**Table of Debye temperature and Young's modulus for crystals of space group I4mm**

For 12 crystals of space group I4mm, we calculated the Debye temperature and Young's modulus with SevenNet-0, using SevenNet 0.13.0, and gathered the results in the table. Unlike the other properties, the mean atomic mass needs no calculation beyond simple arithmetic, since it comes straight from the formula. Keep in mind that some of these crystals exist only on paper, and calculations like these cannot show whether all of them can be made.

```
crystal        elastic Debye temperature (K)  mean atomic mass (u)  Young's modulus (GPa)
HfPtBi                                149.07                194.18                   61.7
La4SnPb3O4                            161.89                113.33                   41.0
BaAl2AuGe                             184.98                 92.18                   44.6
LaAl3Hg                               170.90                 84.09                   36.1
BaCo2AsP                              262.15                 72.22                   73.9
BaSrIrO4                              298.33                 68.74                   98.9
ScIrSi3                               245.81                 64.29                   63.4
Ti4V4Mn4FeCo3                         352.92                 52.98                  117.4
Ti4V4Mn4Fe3Co                         246.63                 52.59                   58.0
SrTi2PbO6                             361.50                 48.65                  102.4
ZrTiMoN3                              470.75                 46.18                  187.2
AlGaInN3                              504.03                 42.26                  187.9
```

AlGaInN3 has the highest Young's modulus in the table, at 187.9 GPa, and LaAl3Hg the lowest, at 36.1 GPa. Here Young's modulus and Debye temperature go hand in hand. Where the Young's modulus is higher, the Debye temperature is usually higher too. The trend does not hold for HfPtBi and BaAl2AuGe. With 61.7 GPa against 44.6 GPa, HfPtBi is the one whose Young's modulus is higher, but its Debye temperature is lower (149.07 K against 184.98 K).